Films with (10-10) faces and their calculated surface energy and mean nearest-neighbour distance

The table below lists the surface energy and mean nearest-neighbour distance of 8 films with (10-10) faces. All values were calculated with PET-MAD-S 1.6 in UPET.

\begin{tabular}{lrrrr}
\hline
crystal & crystal structure & film & surface energy (J/m²) & mean nearest-neighbour distance (Å) \\
\hline
Ru(10-10) & hcp & 9.4 Å & 3.0 & 2.60 \\
In3Pd2(10-10) & P-3m1 & 8.0 Å & 1.2 & 2.69 \\
RhPb(10-10) & P6/mmm & 16.4 Å & 1.1 & 2.76 \\
YMg2(10-10) & P6\_3/mmc & 15.6 Å & 1.0 & 3.15 \\
Mg5Au(10-10) & R32 & 9.3 Å & 0.7 & 2.77 \\
AuSn(10-10) & NiAs type & 15.0 Å & 0.7 & 2.81 \\
Ga6SbAs5(10-10) & P31m & 18.2 Å & 0.6 & 2.46 \\
GaSe(10-10) & NiAs type & 9.8 Å & 0.2 & 2.64 \\
\hline
\end{tabular}

Between the mean nearest-neighbour distance and the surface energy, no consistent trend can be seen here. In the mean nearest-neighbour distance column, the top value is found for YMg2(10-10) and the bottom value for Ga6SbAs5(10-10), 3.15 Å and 2.46 Å respectively.